Calculated values of formation energy, mean nearest-neighbour distance and density for 12 crystals that contain aluminium follow. Method: rev-vdW-DF2, program: VASP.

```
crystal	formation energy (eV/atom)	mean nearest-neighbour distance (Å)	density (g/cm³)
AlB7N8 (Pmm2)	-1.0874	1.4795	2.4
Al2B4PN5 (Amm2)	-0.6070	1.5563	2.5
Al3B5N8 (Imm2)	-0.9088	1.5234	2.5
Al4P3 (R-3m)	-0.3305	2.4890	2.8
Al4Se3S (P3m1)	-0.7973	2.4312	3.2
Al3B3SbN5 (Amm2)	-0.4076	1.6400	3.4
Ti3NbAl12 (Im-3m)	-0.3530	2.7937	3.7
AlGaPN (R3m)	-0.4554	2.0431	3.7
TiAl3O6 (R3)	-3.1506	1.8852	4.1
Al2CuAg (P2/m)	-0.0536	2.6837	6.2
Ta3NbAl12 (Im-3m)	-0.1780	2.8152	6.3
TaAlRhRu (P4mm)	-0.6524	2.6217	11.7
```

Al2CuAg has the highest formation energy in the table, -0.0536 eV/atom, and TiAl3O6 the lowest, -3.1506 eV/atom. Where the mean nearest-neighbour distance is larger, the formation energy is usually higher too. Counterexample: Al4Se3S, mean nearest-neighbour distance 2.4312 Å, formation energy -0.7973 eV/atom, against Al3B3SbN5, mean nearest-neighbour distance 1.6400 Å, formation energy -0.4076 eV/atom. The mean nearest-neighbour distance is larger for Al4Se3S, the formation energy lower.